## Surface energy and work function of films that contain ruthenium from calculation

We calculated the surface energy and work function of 13 films that contain ruthenium with LDA in VASP. The results are collected in the table.

```
crystal         crystal structure    film  surface energy (J/m²)  work function (eV)
VRuO4(010)                   Cmmm  13.1 Å                   1.03                 6.5
RhRu2(001)                   C2/c   8.5 Å                   3.02                 5.5
NiRu(100)                    C2/m   4.2 Å                   2.87                 5.3
RuSi(110)               CsCl type  12.3 Å                   1.95                 5.2
Ir5Ru(010)                   C2/m  16.2 Å                   3.56                 5.2
RuGe(110)               CsCl type  12.7 Å                   1.65                 5.1
FeCoRuSi(110)               F-43m   4.0 Å                   2.46                 5.1
Ga2CoRu(110)               P4/mmm   4.1 Å                   2.14                 5.0
Al2CuRu(110)               P4/mmm   6.4 Å                   1.93                 5.0
NbAlRu2(110)              Heusler   8.6 Å                   2.90                 4.7
Ru5Si3(100)                  Pbam   7.8 Å                   2.89                 4.7
Al6NiRu(11-20)              P-6m2   6.3 Å                   1.44                 4.7
Ga3Ru(100)               P4_2/mnm  12.8 Å                   2.23                 4.5
```

Of the crystals listed, Ir5Ru(010) has the highest surface energy (3.56 J/m²) and VRuO4(010) the lowest (1.03 J/m²). A plot of the surface energy against the work function would show no clear trend for this set.